Here are 6 point defects in crystals that contain germanium. Their maximum atomic spin moment and gap between filled and empty levels were calculated with PBEsol+D3 in SIESTA. The structures were relaxed with PBE beforehand.

| crystal | crystal structure | defect | max. spin moment of an atom (μB) | gap between filled and empty levels (eV) |
|---|---|---|---|---|
| GeO2 | rutile | N-doped, cell of 24 atoms | 0.812 | 0.595 |
| In2Ge2O7 | C2/m | 14.3% N | 0.740 | 0.423 |
| Si2GeN4 | Pm | Ge vacancy (site 2 of 2), cell of 27 atoms | 0.718 | 0.000 |
| SiGeO4 | I-4 | Ga-doped, cell of 30 atoms | 0.218 | 0.000 |
| Ge3N4 | I-43d | N vacancy, cell of 27 atoms | 0.148 | 0.000 |
| ZnGeO3 | R-3 | In-doped, cell of 40 atoms | 0.100 | 0.000 |

N-doped GeO2 tops the table in maximum atomic spin moment with 0.812 μB, while In-doped ZnGeO3 sits at the bottom with 0.100 μB. Where the gap between filled and empty levels is larger, the maximum atomic spin moment is mostly larger as well.